Crystals of space group P4/mmm: volume per atom, Fermi velocity, formation energy and density of states near the Fermi level

Below are the volume per atom, Fermi velocity, formation energy and density of states near the Fermi level of 13 crystals of space group P4/mmm. All values come from calculations with RPBE in GPAW.

| crystal | volume per atom (Å³) | mean Fermi velocity (×10⁵ m/s) | formation energy (eV/atom) | DOS within 0.2 eV of the Fermi level (states/eV per atom) |
|---|---|---|---|---|
| FeSi2 | 12.84 | 2.29 | −0.2991 | 0.389 |
| Co2Cu | 14.27 | 2.33 | 0.7435 | 1.487 |
| HfRuN2 | 11.17 | 3.24 | −0.3795 | 0.693 |
| FeSn2 | 21.34 | 3.43 | 0.1551 | 0.566 |
| Ga2Fe | 15.58 | 3.82 | −0.0911 | 0.544 |
| ZrVC2 | 11.31 | 3.83 | −0.5098 | 0.507 |
| TiVC2 | 9.76 | 4.13 | −0.6498 | 0.450 |
| Al2NiRh | 13.20 | 4.55 | −0.8176 | 0.454 |
| NbVC2 | 10.42 | 4.91 | −0.4872 | 0.536 |
| HfCrN2 | 10.95 | 5.45 | −0.9053 | 0.365 |
| Al3Co | 14.54 | 5.70 | −0.2487 | 0.464 |
| HfTiN2 | 11.04 | 6.95 | −1.4705 | 0.439 |
| TaNbC2 | 11.36 | 8.38 | −0.6490 | 0.343 |

At 1.487 states/eV per atom, the density of states near the Fermi level of Co2Cu is the highest in the set. That of TaNbC2, 0.343 states/eV per atom, is the lowest. The formation energy and the density of states near the Fermi level tend to rise together: crystals with a higher formation energy mostly show a higher density of states near the Fermi level. With a formation energy of −0.2991 eV/atom, FeSi2 exceeds ZrVC2 (−0.5098 eV/atom) in this respect, yet the density of states near the Fermi level of FeSi2, 0.389 states/eV per atom, is lower than that of ZrVC2, 0.507 states/eV per atom.

Usually, RPBE overestimates volumes slightly, and the densities are then slightly lower than measured.